# Table of density and mean nearest-neighbour distance for crystals of two elements

For 9 crystals of two elements I calculated the density and mean nearest-neighbour distance with LAK, using VASP, and collected the results below. Mean atomic mass comes from the formula alone, not from the calculations.

\begin{tabular}{lrrrr}
\hline
crystal & structure & density (g/cm³) & mean atomic mass (u) & mean nearest-neighbour distance (Å) \\
\hline
LuIr & CsCl type & 15.85 & 183.6 & 2.923 \\
YBi2 & Cmce & 8.62 & 169.0 & 3.188 \\
Pt2Si & P6\_3/mmc & 14.89 & 139.4 & 2.507 \\
Ti3Hg & Pm-3n & 7.93 & 86.0 & 2.699 \\
Ni5Ge3 & C2/c & 8.35 & 63.9 & 2.394 \\
Ge5C3 & Amm2 & 5.28 & 49.9 & 2.021 \\
Al3Cu2 & P-3m1 & 4.64 & 41.6 & 2.477 \\
CoB & CsCl type & 7.59 & 34.9 & 2.148 \\
LiMg & WC type & 1.23 & 15.6 & 3.102 \\
\hline
\end{tabular}

- The highest density belongs to LuIr (15.85 g/cm³), the lowest to LiMg (1.23 g/cm³).
- On the whole, mean atomic mass goes up with density: where the density is higher, the mean atomic mass tends to be higher too.
- Compare Pt2Si and YBi2: Pt2Si has a density of 14.89 g/cm³ and YBi2 one of 8.62 g/cm³, so Pt2Si has the higher density. Its mean atomic mass is lower, though: 139.4 u for Pt2Si, 169.0 u for YBi2.
- The atoms of YBi2 take up more room than those of Pt2Si (32.5 Å³ against 15.5 Å³ per atom). That alone makes YBi2 the less dense crystal, even though its atoms are heavier, because density is mean atomic mass over volume per atom.